**Data set: mean nearest-neighbour distance and surface energy of films with (11-20) faces that contain indium**

What follows is a table of mean nearest-neighbour distance and surface energy for 14 films with (11-20) faces that contain indium, computed with UPET at the PET-OMat-S level.

```json
[
  {"crystal": "MgGaInO4(11-20)", "crystal structure": "R3m", "film": "5.0 Å", "mean nearest-neighbour distance (Å)": 1.964, "surface energy (J/m²)": 1.141},
  {"crystal": "ZnAlInO4(11-20)", "crystal structure": "R3m", "film": "6.6 Å", "mean nearest-neighbour distance (Å)": 1.917, "surface energy (J/m²)": 1.017},
  {"crystal": "Ga2In3As2P3(11-20)", "crystal structure": "R3m", "film": "8.2 Å", "mean nearest-neighbour distance (Å)": 2.473, "surface energy (J/m²)": 0.507},
  {"crystal": "Li3GaIn(11-20)", "crystal structure": "R3m", "film": "11.5 Å", "mean nearest-neighbour distance (Å)": 2.736, "surface energy (J/m²)": 0.642},
  {"crystal": "GaInP2(11-20)", "crystal structure": "R-3m", "film": "3.8 Å", "mean nearest-neighbour distance (Å)": 2.395, "surface energy (J/m²)": 0.326},
  {"crystal": "GaInAsN(11-20)", "crystal structure": "P3m1", "film": "7.4 Å", "mean nearest-neighbour distance (Å)": 2.172, "surface energy (J/m²)": -0.104},
  {"crystal": "AlIn4Sb5(11-20)", "crystal structure": "R3m", "film": "9.1 Å", "mean nearest-neighbour distance (Å)": 2.811, "surface energy (J/m²)": 0.366},
  {"crystal": "In3As2N(11-20)", "crystal structure": "P3m1", "film": "4.0 Å", "mean nearest-neighbour distance (Å)": 2.360, "surface energy (J/m²)": 0.238},
  {"crystal": "GaIn4P5(11-20)", "crystal structure": "R3m", "film": "8.2 Å", "mean nearest-neighbour distance (Å)": 2.496, "surface energy (J/m²)": 0.564},
  {"crystal": "Al2In3AsP4(11-20)", "crystal structure": "R3m", "film": "8.1 Å", "mean nearest-neighbour distance (Å)": 2.447, "surface energy (J/m²)": 0.576},
  {"crystal": "InAgAu3(11-20)", "crystal structure": "P3m1", "film": "4.6 Å", "mean nearest-neighbour distance (Å)": 2.816, "surface energy (J/m²)": 0.627},
  {"crystal": "Al2In3As2P3(11-20)", "crystal structure": "R3m", "film": "8.3 Å", "mean nearest-neighbour distance (Å)": 2.477, "surface energy (J/m²)": 0.559},
  {"crystal": "GaInBP3(11-20)", "crystal structure": "P3m1", "film": "3.7 Å", "mean nearest-neighbour distance (Å)": 2.137, "surface energy (J/m²)": 0.252},
  {"crystal": "ScGaInN3(11-20)", "crystal structure": "P3m1", "film": "7.9 Å", "mean nearest-neighbour distance (Å)": 2.121, "surface energy (J/m²)": 1.760}
]
```

There is no evident connection between the mean nearest-neighbour distance and the surface energy of the crystals listed here. Although the mean nearest-neighbour distance of GaInBP3(11-20) is close to that of ScGaInN3(11-20), at 2.137 Å compared with 2.121 Å, the two crystals have clearly different surface energies, 0.252 J/m² for GaInBP3(11-20) and 1.760 J/m² for ScGaInN3(11-20).